# Substitution energy, distance to the site's neighbours and change in volume per atom of bismuth-doped crystals

We report the substitution energy, distance to the site's neighbours and change in volume per atom of 12 bismuth-doped crystals, calculated at the PBEsol level with GPAW.

| crystal | crystal structure | defect | substitution energy (eV) | mean distance to neighbours (Å) | change in volume (%) |
|---|---|---|---|---|---|
| PbTe | NiAs type | Bi-doped, cell of 32 atoms | 1.11 | 3.19 | -0.3 |
| ScAuSn | half-Heusler | Bi-doped, cell of 24 atoms | 0.91 | 2.86 | 1.1 |
| Nb2AsC | P6_3/mmc | Bi-doped, cell of 32 atoms | 2.27 | 2.80 | 1.9 |
| Cd4Hg2SeS5 | P3m1 | Bi-doped, cell of 36 atoms | 1.01 | 2.79 | 1.9 |
| SrAlSi | P-6m2 | Bi-doped, cell of 24 atoms | 0.58 | 2.69 | 2.5 |
| SiGe | P-6m2 | Bi-doped, +0.8% biaxial strain in the (0001) plane, cell of 36 atoms | 1.31 | 2.67 | 0.9 |
| Si4GeC | P3m1 | Bi-doped, −2% biaxial strain in the (0001) plane, cell of 24 atoms | 1.92 | 2.61 | 2.0 |
| Zn6TeSeS4 | P3m1 | Bi-doped, cell of 48 atoms | 1.46 | 2.60 | 0.1 |
| Ta2NbWC4 | P3m1 | Bi-doped, cell of 32 atoms | 7.80 | 2.39 | 2.9 |
| Si5Ge2C3 | Cm | Bi-doped, cell of 30 atoms | 1.71 | 2.33 | 3.2 |
| SiSnC2 | P3m1 | Bi-doped, cell of 36 atoms | 2.74 | 2.22 | 1.0 |
| GeSnO4 | P-42_1m | Bi-doped, cell of 24 atoms | 3.06 | 2.16 | 3.4 |

The distance to the site's neighbours and the substitution energy broadly move in opposite directions: where the distance to the site's neighbours is larger, the substitution energy is mostly lower. Bi-doped PbTe and Bi-doped SrAlSi go against this trend: Bi-doped PbTe has the larger distance to the site's neighbours of the two (3.19 Å against 2.69 Å), yet its substitution energy is higher (1.11 eV against 0.58 eV).

Likewise, Bi-doped Nb2AsC combines a larger distance to the site's neighbours than Bi-doped SiGe (2.80 Å compared with 2.67 Å) with a substitution energy that is higher (2.27 eV compared with 1.31 eV). For the 5 crystals that contain carbon, the substitution energy averages 3.29 eV. The other crystals average 1.35 eV. At the two ends of the substitution energy range sit Bi-doped Ta2NbWC4, with 7.80 eV, and Bi-doped SrAlSi, with 0.58 eV. We consider neutral defects only, and their energies assume atoms are exchanged with the pure elements.